For 15 films with (100) faces, the ionisation energy, band gap and electron affinity were determined by calculation. The method was LDA and the code was SIESTA. Structural relaxation was carried out beforehand at the PBEsol level.

| crystal | crystal structure | film | ionisation energy (eV) | band gap (eV) | electron affinity (eV) |
|---|---|---|---|---|---|
| GaInO3(100) | C2/m | 19.1 Å | 6.942 | 1.6 | 5.3 |
| Ga2O3(100) | C2/m | 6.0 Å | 7.377 | 2.1 | 5.2 |
| Ga2SeS(100) | Pmn2_1 | 5.6 Å | 5.534 | 0.3 | 5.2 |
| SiO2(100) | Pna2_1 | 12.7 Å | 7.240 | 2.3 | 4.9 |
| InAlN2(100) | Pna2_1 | 14.3 Å | 5.543 | 1.1 | 4.4 |
| NbGaO4(100) | C2/m | 6.0 Å | 7.830 | 3.6 | 4.3 |
| Ga4InAs5(100) | I-4 | 9.1 Å | 5.101 | 0.9 | 4.2 |
| InB2P3(100) | Imm2 | 3.4 Å | 5.566 | 1.6 | 4.0 |
| ZrO2(100) | – | 8 Å, O at the surface | 7.405 | 3.4 | 4.0 |
| Mg3Zn2O5(100) | C2/m | 17.3 Å | 4.251 | 0.3 | 3.9 |
| LiGaS2(100) | Pmn2_1 | 9.5 Å | 6.170 | 2.4 | 3.8 |
| SiGe3(100) | P-4m2 | 9.9 Å, H-capped | 4.473 | 1.0 | 3.5 |
| Zn3Hg2Te5(100) | I-4m2 | 4.4 Å | 5.176 | 1.9 | 3.3 |
| YAlO3(100) | Pnma | 5.3 Å | 6.035 | 3.4 | 2.7 |
| CsHF2(100) | I4/mcm | 9.2 Å | 7.519 | 6.5 | 1.0 |

NbGaO4(100) shows the highest ionisation energy of the set (7.830 eV). At the other end lies Mg3Zn2O5(100), with 4.251 eV. In broad terms, the ionisation energy tends to be higher where the band gap is larger.

YAlO3(100) and Ga2O3(100) run counter to this tendency. The band gap of YAlO3(100) (3.4 eV) exceeds that of Ga2O3(100) (2.1 eV), whereas the ionisation energy of YAlO3(100) (6.035 eV) is lower than that of Ga2O3(100) (7.377 eV). A mean ionisation energy of 6.726 eV is obtained for the 7 crystals that contain oxygen, as opposed to 5.635 eV for the rest of the set.